Calculated mean nearest-neighbour distance, Debye temperature, Grüneisen parameter and elastic constant C12 of crystals of two elements

Calculations with PBEsol in VASP supply the mean nearest-neighbour distance, Debye temperature, Grüneisen parameter and elastic constant C12 of 9 crystals of two elements, and these values make up the table below.

```
crystal     structure  mean nearest-neighbour distance (Å)  elastic Debye temperature (K)  Grüneisen parameter at 300 K  C12 (GPa)
FeSi        CsCl type                                2.367                          653.3                           2.0        158
ZrV2      cubic Laves                                2.713                          194.2                           2.2        139
Hf2Cu          I4/mmm                                2.802                          275.1                           1.5         77
Si5C            I-4m2                                2.160                          674.6                           0.2         63
CdS       zinc blende                                2.526                          220.5                           0.4         55
FeSe2            Pa-3                                2.358                          505.8                           1.6         47
GeSn      zinc blende                                2.655                          252.9                           0.6         38
LiI          wurtzite                                2.743                          120.7                           0.8         14
Rb2O     antifluorite                                2.902                          177.7                           2.0          9
```

Among these crystals, Rb2O has the largest mean nearest-neighbour distance and Si5C the smallest. The mean nearest-neighbour distance and the Debye temperature tend to move in opposite directions: where the mean nearest-neighbour distance is larger, the Debye temperature is mostly lower. Consider, as a counterexample, Hf2Cu and ZrV2. The mean nearest-neighbour distance is 2.802 Å for Hf2Cu and 2.713 Å for ZrV2, whereas the Debye temperature is 275.1 K and 194.2 K, so the Debye temperature of Hf2Cu is higher despite its larger mean nearest-neighbour distance.